# Table of density and mean nearest-neighbour distance for crystals that contain oxygen

The table lists the density and mean nearest-neighbour distance of 9 crystals that contain oxygen, calculated with rigid-ion Morse in LAMMPS 22 Jul 2025.

| crystal | structure | density (g/cm³) | mean nearest-neighbour distance (Å) |
|---|---|---|---|
| Mg7ZnO8 | P2/m | 4.0 | 2.111 |
| Zr2FeCuO6 | R3 | 5.8 | 2.011 |
| SrTiAl2O6 | P4/mmm | 4.6 | 2.003 |
| Mg3CoO4 | Pm | 3.4 | 1.983 |
| Zr3SiO8 | C2/m | 5.1 | 1.948 |
| Zr2SiGeO8 | P2/m | 5.3 | 1.882 |
| Ti3SiO8 | C222 | 3.8 | 1.847 |
| Mg2GeO4 | spinel | 4.2 | 1.844 |
| Al2SnO5 | Cmcm | 4.9 | 1.836 |

The values of density span from 5.8 g/cm³ for Zr2FeCuO6 down to 3.4 g/cm³ for Mg3CoO4. The table shows no clear relation between the density and the mean nearest-neighbour distance. Averaged over the 3 crystals that contain zirconium, the density is 5.4 g/cm³. The remaining crystals average 4.2 g/cm³.

Whether all of these crystals can be made is not shown by the calculations. Some exist only on paper.